This table holds 11 crystals that contain oxygen. Its columns give the minimum optical phonon frequency, mean nearest-neighbour distance, density and maximum zone-centre phonon frequency without LO shift. All values came from PET-OMat-S calculations in UPET 0.3.1.

```
crystal             min. optical phonon at Γ (cm⁻¹)  mean nearest-neighbour distance (Å)  density (g/cm³)  max. phonon at Γ, no LO shift (cm⁻¹)
AlRuBi2O6 (Fm-3m)                              -255                                 2.07              9.1                                   745
ScHf2AgO6 (I-42m)                              -231                                 2.15              8.0                                   804
TaWO5 (Pmma)                                   -187                                 1.96              8.2                                   856
OsTcO6 (P4/mmm)                                 -63                                 1.87              6.0                                   810
LaAgSO (P3m1)                                    15                                 2.42              5.5                                   268
ZrTiPb2O6 (P4mm)                                 35                                 2.05              7.6                                   795
CaTi2PbO6 (Pmm2)                                 76                                 1.97              5.4                                   765
HfNbO4 (P2_12_12)                                97                                 2.03              7.5                                   698
Ba2TaAlO6 (P4/mmm)                               97                                 2.15              7.3                                   677
Li2AlGaO4 (Pmn2_1)                              125                                 1.84              3.4                                   740
NaRhO2 (Fd-3m)                                  167                                 2.16              5.9                                   518
```

The highest density belonged to AlRuBi2O6. It came to 9.1 g/cm³. The lowest belonged to Li2AlGaO4, at 3.4 g/cm³. We saw a tendency in the table. Where the density was higher, the minimum optical phonon frequency was mostly lower. HfNbO4 went against this. Its density was higher than that of LaAgSO (7.5 g/cm³ against 5.5 g/cm³). Yet its minimum optical phonon frequency was higher: 97 cm⁻¹ against 15 cm⁻¹. ZrTiPb2O6 and OsTcO6 also broke the trend. The density of ZrTiPb2O6 was 7.6 g/cm³, and that of OsTcO6 was 6.0 g/cm³. So ZrTiPb2O6 had the higher density. Even so, its minimum optical phonon frequency of 35 cm⁻¹ was higher than the -63 cm⁻¹ of OsTcO6. By density, OsTcO6 and NaRhO2 were almost twins, with 6.0 g/cm³ and 5.9 g/cm³. By minimum optical phonon frequency they were not, with -63 cm⁻¹ and 167 cm⁻¹.

A negative phonon frequency in the table was not a real negative value. It stood for an imaginary frequency. Imaginary frequencies indicated that the structure was unstable in this form.